# Overview of the calculated volume per atom and density of crystals of space group Pm-3m

The table reports volume per atom and density for 14 crystals of space group Pm-3m. These values were not measured but calculated, with LDA in VASP 6.6.1. It should be kept in mind that the mean atomic mass follows from the formula and is not a calculated result.

```
crystal	mean atomic mass (u)	volume per atom (Å³)	density (g/cm³)
W3N4	86.8	10.34	13.94
Mn3SnH	56.9	10.60	8.91
V	50.9	13.54	6.25
Ti	47.9	16.58	4.79
Na3SbH	38.3	19.95	3.19
Lu3PbC	148.8	20.42	12.10
Cl	35.5	20.71	2.84
Ca3PbO	68.7	21.24	5.37
Hf	178.5	22.49	13.18
Sr3SnO	79.5	25.49	5.18
Sb	121.8	28.25	7.16
Ca3AsP	45.2	28.28	2.66
Bi	209.0	32.74	10.60
La3AlAs	103.7	34.62	4.97
```

In most cases, the mean atomic mass is higher where the density is higher. An exception to this tendency is provided by Mn3SnH and La3AlAs: Mn3SnH has the higher density of the two (8.91 g/cm³ against 4.97 g/cm³), yet its mean atomic mass (56.9 u) is lower than that of La3AlAs (103.7 u).

The lower density of La3AlAs cannot be attributed to lighter atoms, since its atoms are heavier than those of Mn3SnH. It arises instead from a larger volume per atom, 34.62 Å³ against 10.60 Å³. The density is highest for W3N4 (13.94 g/cm³) and lowest for Ca3AsP (2.66 g/cm³).